This table summarises the elastic constant C13 and bulk modulus of 11 crystals that contain phosphorus. Each value comes from a rev-vdW-DF2 calculation run in CP2K 2026.2.

```
crystal          C13 (GPa)  bulk modulus (GPa)
K2Pb2SbP (P3m1)      14.30                21.1
K2Sn2SbP (P3m1)      15.24                24.7
KSnP (P6_3mc)        15.04                28.4
Ag2PbPI (P3m1)       27.61                39.0
In3AsP2 (I-4m2)      44.33                56.2
Al5As3P2 (R3m)       35.85                73.3
Al3AsP2 (I-4m2)      57.60                77.8
In2BP3 (I-4m2)       58.46                78.0
AlP (wurtzite)       39.76                83.4
BP (wurtzite)        21.43               161.8
NbP (I4_1md)        123.57               190.1
```

On the whole, the elastic constant C13 tends to rise with the bulk modulus. Compare BP with In3AsP2: the former has the higher bulk modulus, at 161.8 GPa against 56.2 GPa, but its elastic constant C13 of 21.43 GPa is lower than the 44.33 GPa of In3AsP2. The 3 crystals that contain potassium have a mean elastic constant C13 of 14.86 GPa, compared with 51.08 GPa for the rest. The elastic constant C13 ranges from 14.30 GPa for K2Pb2SbP to 123.57 GPa for NbP.